The values in the table are the minimum optical phonon frequency, elastic constant C11, elastic constant C12 and elastic constant C44 of 13 crystals of four elements, each calculated with PET-OMAD-S in UPET.

```
crystal              min. optical phonon at Γ (cm⁻¹)  C11 (GPa)  C12 (GPa)  C44 (GPa)
TiCuRuW (P4mm)                                 159.7      265.5      215.0      116.3
TiMoCN (P3m1)                                  115.9      485.5      146.9      124.5
K2TaPO6 (Fm-3m)                                200.2      415.1      111.7      155.8
K2TaVO6 (Fm-3m)                               -216.2      375.5       91.8      107.5
Ga5As2P2N (R3m)                                 43.9      135.1       58.8       37.4
Zn4CdSe4S (R3m)                                 31.3       98.8       43.3       22.0
LiZn2InSe4 (I-42m)                              64.8       61.7       37.5       26.7
MgCd3Te2S2 (R3m)                                24.5       69.6       36.4       12.3
Al2Ga5Sb3As4 (R3m)                              29.9      102.2       34.1       29.5
Mg2AlAgTe4 (I-42m)                              40.6       52.9       33.8       18.8
Al2Ga3Sb4As (R3m)                               33.4       92.8       32.0       24.9
GeSnSeS (R3m)                                   68.9       90.7       27.4       38.5
Cs2ScCuBr6 (P4/mmm)                            -26.2       58.2       17.5       10.3
```

The elastic constant C11 and the elastic constant C12 tended to go up together in this table. Not every pair followed this tendency. Al2Ga3Sb4As had the higher elastic constant C11 (92.8 GPa against 61.7 GPa for LiZn2InSe4), yet its elastic constant C12 was lower: 32.0 GPa against 37.5 GPa. The highest elastic constant C12 belonged to TiCuRuW (215.0 GPa), the lowest to Cs2ScCuBr6 (17.5 GPa).

The phonon table followed the usual practice of writing imaginary frequencies as negative numbers. Wherever one appeared, it indicated that the structure was not stable in this form.